For each of 7 tungsten-doped crystals that contain silicon, the file records the gap between filled and empty levels, distance to the site's neighbours and change in volume per atom as calculated with r2SCAN using the unnamed code.

```
crystal  crystal structure                     defect  gap between filled and empty levels (eV)  mean distance to neighbours (Å)  change in volume (%)
Si2N2O              Cmc2_1  W-doped, cell of 60 atoms                                      1.71                            1.945                  1.59
HfSiO4            I4_1/amd  W-doped, cell of 48 atoms                                      1.27                            1.869                  2.31
SiN2                  Pa-3  W-doped, cell of 48 atoms                                      0.73                            2.039                  2.91
CdSiP2               I-42d  W-doped, cell of 32 atoms                                      0.41                            2.363                 −1.16
SiC                 P6_3mc  W-doped, cell of 32 atoms                                      0.30                            2.025                  2.56
BaSi2                 Pnma  W-doped, cell of 24 atoms                                      0.00                            2.617                 −0.24
CoSi                 P2_13  W-doped, cell of 32 atoms                                      0.00                            2.601                  3.23
```

Sorting the table by distance to the site's neighbours shows that the gap between filled and empty levels is mostly smaller where the distance to the site's neighbours is larger, though not in every case. One counter-example is W-doped Si2N2O, whose distance to the site's neighbours of 1.945 Å is larger than the 1.869 Å of W-doped HfSiO4. Even so, its gap between filled and empty levels is larger, at 1.71 eV compared with 1.27 eV.